Computed values for crystals that contain zinc: shear modulus, mean nearest-neighbour distance and transverse speed of sound

The following table gathers 8 crystals that contain zinc. For each of them, the shear modulus, mean nearest-neighbour distance and transverse speed of sound were obtained by calculation with PBEsol in the unnamed code.

| crystal | shear modulus (GPa) | mean nearest-neighbour distance (Å) | transverse speed of sound (km/s) |
|---|---|---|---|
| ZnBeS2 (I-42d) | 48.0 | 2.16 | 3.71 |
| MgZn5O6 (P3m1) | 41.3 | 1.97 | 2.81 |
| Zn3SeS2 (Imm2) | 32.6 | 2.34 | 2.65 |
| Zn5TeSe2S2 (Imm2) | 29.4 | 2.41 | 2.40 |
| Zn3TeSeS (P3m1) | 27.9 | 2.43 | 2.31 |
| Zn6TeSe5 (P3m1) | 27.1 | 2.45 | 2.23 |
| ScZnAu (Cmcm) | 40.2 | 2.73 | 2.04 |
| ZnCd3As8 (C222) | 22.3 | 2.51 | 1.95 |

Of all the crystals in the table, ScZnAu has the largest mean nearest-neighbour distance, 2.73 Å, and MgZn5O6 the smallest, 1.97 Å. Crystals with a larger mean nearest-neighbour distance tend to have a lower transverse speed of sound, though the rule is not without exceptions. Exceptions exist, and ZnBeS2 and MgZn5O6 provide one. Although ZnBeS2 has the larger mean nearest-neighbour distance of the two, 2.16 Å against 1.97 Å, its transverse speed of sound of 3.71 km/s is higher than that of MgZn5O6, 2.81 km/s.